# Calculated substitution energy, distance to the site's neighbours and density of states near the Fermi level for zirconium-doped crystals

I ran PBE calculations in VASP 6.6.1 for 13 zirconium-doped crystals. The table gives their substitution energy, distance to the site's neighbours and density of states near the Fermi level.

<table>
<tr><th>crystal</th><th>crystal structure</th><th>defect</th><th>substitution energy (eV)</th><th>mean distance to neighbours (Å)</th><th>DOS within 0.4 eV of the Fermi level (states/eV per atom)</th></tr>
<tr><td>TaCuS2</td><td>P6_3mc</td><td>Zr-doped, cell of 32 atoms</td><td>-1.3</td><td>2.56</td><td>0.1</td></tr>
<tr><td>TaNbN2</td><td>P-6</td><td>Zr-doped, cell of 36 atoms</td><td>-0.8</td><td>2.11</td><td>0.1</td></tr>
<tr><td>HfTi3Si4</td><td>Pm</td><td>Zr-doped, cell of 32 atoms</td><td>-0.2</td><td>2.71</td><td>0.4</td></tr>
<tr><td>TiAl4Cu</td><td>P4/nmm</td><td>Zr-doped, cell of 24 atoms</td><td>-0.2</td><td>2.88</td><td>0.7</td></tr>
<tr><td>TiCrCo4</td><td>F-43m</td><td>Zr-doped, cell of 24 atoms</td><td>-0.2</td><td>2.83</td><td>1.4</td></tr>
<tr><td>TiTaNi4</td><td>F-43m</td><td>Zr-doped, cell of 24 atoms</td><td>-0.1</td><td>2.88</td><td>1.3</td></tr>
<tr><td>ScTiN2</td><td>Pmmn</td><td>Zr-doped, cell of 32 atoms</td><td>0.0</td><td>2.22</td><td>0.3</td></tr>
<tr><td>HfTiC2</td><td>R-3m</td><td>Zr-doped, cell of 28 atoms</td><td>0.1</td><td>2.28</td><td>0.2</td></tr>
<tr><td>Hf2TiNbN4</td><td>P2/m</td><td>Zr-doped, cell of 32 atoms</td><td>0.1</td><td>2.24</td><td>0.4</td></tr>
<tr><td>HfTi2N3</td><td>P-3m1</td><td>Zr-doped, cell of 24 atoms</td><td>0.1</td><td>2.25</td><td>0.4</td></tr>
<tr><td>LaYAl4</td><td>F-43m</td><td>Zr-doped, cell of 24 atoms</td><td>0.1</td><td>3.27</td><td>0.5</td></tr>
<tr><td>TaNbCo6</td><td>P4/mmm</td><td>Zr-doped, cell of 32 atoms</td><td>0.3</td><td>2.61</td><td>1.1</td></tr>
<tr><td>Ta</td><td>bcc</td><td>Zr-doped, cell of 32 atoms</td><td>0.5</td><td>2.93</td><td>1.3</td></tr>
</table>

Zr-doped LaYAl4 comes out with the largest distance to the site's neighbours, 3.27 Å. At the other end is Zr-doped TaNbN2, with 2.11 Å. Crystals with a higher density of states near the Fermi level mostly have a larger distance to the site's neighbours as well. It is a tendency, not a strict rule. Zr-doped TiCrCo4 is one case that doesn't fit. Its density of states near the Fermi level of 1.4 states/eV per atom is higher than the 0.5 states/eV per atom of Zr-doped LaYAl4. Its distance to the site's neighbours of 2.83 Å is smaller than the 3.27 Å of Zr-doped LaYAl4. A further case is Zr-doped Hf2TiNbN4 next to Zr-doped TaCuS2. The density of states near the Fermi level is 0.4 states/eV per atom for Zr-doped Hf2TiNbN4 and 0.1 states/eV per atom for Zr-doped TaCuS2, which makes it higher for Zr-doped Hf2TiNbN4. The distance to the site's neighbours of Zr-doped Hf2TiNbN4, at 2.24 Å, is still smaller than that of Zr-doped TaCuS2, at 2.56 Å. Averaged over the 4 crystals that contain nitrogen, the distance to the site's neighbours is 2.21 Å. For the rest it is 2.77 Å. The defects are neutral. Their energies are for atoms exchanged with the pure elements.